We calculated the densities of states near the Fermi level of 11 crystals with the Heusler structure that contain tin with WC, running the calculations in FLEUR MaX-R8.1. The table gathers the results. The geometry of each crystal comes from an earlier relaxation with PBEsol, a separate method. One column needs no calculation at all: the mean atomic mass comes straight from the formula.

```json
[
  {"crystal": "VRh2Sn", "DOS within 0.2 eV of the Fermi level (states/eV per atom)": 1.5, "mean atomic mass (u)": 94},
  {"crystal": "Ni2ReSn", "DOS within 0.2 eV of the Fermi level (states/eV per atom)": 1.1, "mean atomic mass (u)": 106},
  {"crystal": "ZrRh2Sn", "DOS within 0.2 eV of the Fermi level (states/eV per atom)": 0.9, "mean atomic mass (u)": 104},
  {"crystal": "TiNi2Sn", "DOS within 0.2 eV of the Fermi level (states/eV per atom)": 0.7, "mean atomic mass (u)": 71},
  {"crystal": "LuNi2Sn", "DOS within 0.2 eV of the Fermi level (states/eV per atom)": 0.6, "mean atomic mass (u)": 103},
  {"crystal": "CdRh2Sn", "DOS within 0.2 eV of the Fermi level (states/eV per atom)": 0.6, "mean atomic mass (u)": 109},
  {"crystal": "ZrNi2Sn", "DOS within 0.2 eV of the Fermi level (states/eV per atom)": 0.6, "mean atomic mass (u)": 82},
  {"crystal": "Ni2CuSn", "DOS within 0.2 eV of the Fermi level (states/eV per atom)": 0.5, "mean atomic mass (u)": 75},
  {"crystal": "HfNi2Sn", "DOS within 0.2 eV of the Fermi level (states/eV per atom)": 0.5, "mean atomic mass (u)": 104},
  {"crystal": "ScPd2Sn", "DOS within 0.2 eV of the Fermi level (states/eV per atom)": 0.5, "mean atomic mass (u)": 94},
  {"crystal": "ZrRu2Sn", "DOS within 0.2 eV of the Fermi level (states/eV per atom)": 0.1, "mean atomic mass (u)": 103}
]
```

The highest density of states near the Fermi level belongs to VRh2Sn (1.5 states/eV per atom), the lowest to ZrRu2Sn (0.1 states/eV per atom). Knowing the mean atomic mass of a crystal in this table tells you little about its density of states near the Fermi level.